## Computed maximum gap near the Fermi level and substitution energy, chlorine-doped crystals

The maximum gap near the Fermi level and substitution energy shown here were calculated for 7 chlorine-doped crystals with VASP at the PBE level.

```json
[
  {"crystal": "Cu3BiS3", "crystal structure": "P2_12_12_1", "defect": "Cl-doped, cell of 28 atoms", "max. gap near the Fermi level (eV)": 0.21, "substitution energy (eV)": 0.293},
  {"crystal": "CdS", "crystal structure": "I-4m2", "defect": "Cl-doped, −0.5% biaxial strain in the (001) plane, cell of 32 atoms", "max. gap near the Fermi level (eV)": 0.98, "substitution energy (eV)": 0.298},
  {"crystal": "Ge4TeSe2S", "crystal structure": "R3m", "defect": "Cl-doped, cell of 32 atoms", "max. gap near the Fermi level (eV)": 0.49, "substitution energy (eV)": 0.348},
  {"crystal": "ZnTe", "crystal structure": "zinc blende", "defect": "Cl-doped, cell of 32 atoms", "max. gap near the Fermi level (eV)": 0.96, "substitution energy (eV)": 0.606},
  {"crystal": "Zn2CdS3", "crystal structure": "R3", "defect": "Cl-doped, cell of 24 atoms", "max. gap near the Fermi level (eV)": 1.38, "substitution energy (eV)": 1.229},
  {"crystal": "Ca3PbF8", "crystal structure": "Cmmm", "defect": "Cl-doped, cell of 24 atoms", "max. gap near the Fermi level (eV)": 4.94, "substitution energy (eV)": 2.994},
  {"crystal": "Ba2ScTaO6", "crystal structure": "P4/mmm", "defect": "Cl-doped, cell of 40 atoms", "max. gap near the Fermi level (eV)": 1.40, "substitution energy (eV)": 3.464}
]
```

- In general, the maximum gap near the Fermi level increases with the substitution energy, though not in every case.
- The trend does not always hold. Cl-doped Ge4TeSe2S has a higher substitution energy than Cl-doped CdS (0.348 eV against 0.298 eV), yet its maximum gap near the Fermi level is smaller: 0.49 eV compared with 0.98 eV.
- Cl-doped Ca3PbF8 and Cl-doped Cu3BiS3 mark the two ends of the range in maximum gap near the Fermi level, with 4.94 eV and 0.21 eV.
- The mean maximum gap near the Fermi level is 0.77 eV among the 4 crystals that contain sulfur and 2.43 eV among the others.

The defects are neutral, and their energies are for atoms exchanged with the pure elements.